Computed maximum zone-centre phonon frequency without LO shift and formation energy of selected crystals that contain tin

We calculated the maximum zone-centre phonon frequency without LO shift and formation energy of 6 crystals that contain tin with PBEsol, using GPAW. The table shows the results.

```
crystal,structure,"max. phonon at Γ, no LO shift (cm⁻¹)",formation energy (eV/atom)
ZrSnPb2O6,P4mm,762.97,-2.004
BaZr2SnO6,Pmm2,694.11,-2.941
SnPbO3,P4mm,646.20,-1.453
BeSnS2,P-4m2,512.89,-0.459
SrAlSn,P-6m2,321.57,-0.438
GeSn2Pb,P-4m2,199.95,0.135
```

The formation energy and the maximum zone-centre phonon frequency without LO shift tend to move in opposite directions: a higher formation energy usually goes with a lower maximum zone-centre phonon frequency without LO shift. An exception is ZrSnPb2O6, whose formation energy of -2.004 eV/atom is higher than that of BaZr2SnO6 (-2.941 eV/atom), while its maximum zone-centre phonon frequency without LO shift, 762.97 cm⁻¹, is higher than that of BaZr2SnO6, 694.11 cm⁻¹.